**Shear modulus, transverse speed of sound and minimum direct gap of crystals that contain arsenic**

We used GPAW with r2SCAN to calculate the shear modulus, transverse speed of sound and minimum direct gap of 8 crystals that contain arsenic. The table shows what came out.

\begin{tabular}{lrrrr}
\hline
crystal & structure & shear modulus (GPa) & transverse speed of sound (km/s) & minimum direct gap (eV) \\
\hline
KMnAs & P4/nmm & 20.86 & 2.348 & 1.25 \\
BeGeAs2 & I-42d & 58.15 & 3.464 & 1.39 \\
Ga2SbAs & P-4m2 & 39.80 & 2.710 & 0.32 \\
InAs & wurtzite & 28.67 & 2.271 & 0.15 \\
Ga3CuAs2Se2 & P-4m2 & 37.94 & 2.658 & 0.27 \\
ZrCoAs & half-Heusler & 90.56 & 3.443 & 2.17 \\
GaIn2AsP2 & Imm2 & 38.23 & 2.796 & 0.97 \\
In2AsP & P3m1 & 31.40 & 2.466 & 0.53 \\
\hline
\end{tabular}

When we compare the transverse speed of sound with the minimum direct gap, we see that a higher transverse speed of sound usually comes with a larger minimum direct gap. Ga2SbAs and KMnAs depart from this pattern. The transverse speed of sound is higher for Ga2SbAs (2.710 km/s) than for KMnAs (2.348 km/s), yet the minimum direct gap of Ga2SbAs, at 0.32 eV, is smaller than the 1.25 eV found for KMnAs. The minimum direct gap ranges from 0.15 eV for InAs up to 2.17 eV for ZrCoAs.